### Calculated shear modulus and volume per atom of crystals of four elements

For 7 crystals of four elements, the shear modulus and volume per atom were calculated with LDA using GPAW 26.7.0. The results are given in the table below.

| crystal | shear modulus (GPa) | volume per atom (Å³) |
|---|---|---|
| Li2GaInTe4 (I-4) | 12.15 | 29.66 |
| K2Li2TeS (Imma) | 15.06 | 23.96 |
| SrScGeH (P-6m2) | 32.49 | 19.52 |
| WMoSe2S2 (P-6m2) | 44.96 | 18.14 |
| AlGaAsP (I2_12_12_1) | 46.14 | 21.17 |
| SrCaFe4As4 (Cmmm) | 59.56 | 16.03 |
| ScZrCo4Si4 (Cmmm) | 107.87 | 12.94 |

Among these crystals, the shear modulus reached its maximum of 107.87 GPa for ScZrCo4Si4 and its minimum of 12.15 GPa for Li2GaInTe4. The volume per atom tended to be smaller where the shear modulus was higher, with some exceptions. Compared with SrScGeH, AlGaAsP had a higher shear modulus (46.14 GPa against 32.49 GPa) but a larger volume per atom (21.17 Å³ against 19.52 Å³), contrary to the trend.